The table lists the work function, density of states near the Fermi level and net spin moment per atom of 10 films that contain nickel. All values were calculated with PBEsol in VASP.

```
crystal            crystal structure                     film  work function (eV)  DOS within 0.2 eV of the Fermi level (states/eV per atom)  net moment per atom (μB)
CoNiPt(100)                   P4/nmm                    3.9 Å                 4.8                                                       1.41                     0.990
NiCuRu(010)                     Imm2                    9.0 Å                 5.1                                                       1.41                     0.298
Mn2Fe3Co4Ni6(100)                  –  11 Å, Mn at the surface                 4.3                                                       1.04                     1.739
Ni3Pt(110)                    P4/mmm                    7.4 Å                 5.2                                                       1.77                     0.573
Fe4Ni(010)                      Fmmm                    3.9 Å                 4.9                                                       1.21                     2.257
Fe2NiPt(110)                    Pmmm                    8.5 Å                 5.1                                                       0.90                     1.667
Co2Ni(110)                    I4/mmm                    6.9 Å                 4.8                                                       1.26                     1.355
Ni2Cu3(110)                   I4/mmm                    5.3 Å                 4.9                                                       1.12                     0.155
FeNiB2(010)                     Amm2                    5.7 Å                 4.8                                                       0.53                     0.203
CrNi3(100)                    I4/mmm                    3.5 Å                 4.9                                                       1.45                     0.625
```

Fe4Ni(010) has the largest net spin moment per atom in the table, 2.257 μB. The smallest net spin moment per atom belongs to Ni2Cu3(110), at 0.155 μB. Knowing the net spin moment per atom of a crystal here says little about its work function. Taken as a group, the 4 crystals that contain iron have a mean net spin moment per atom of 1.467 μB. The remaining crystals have a mean of 0.666 μB.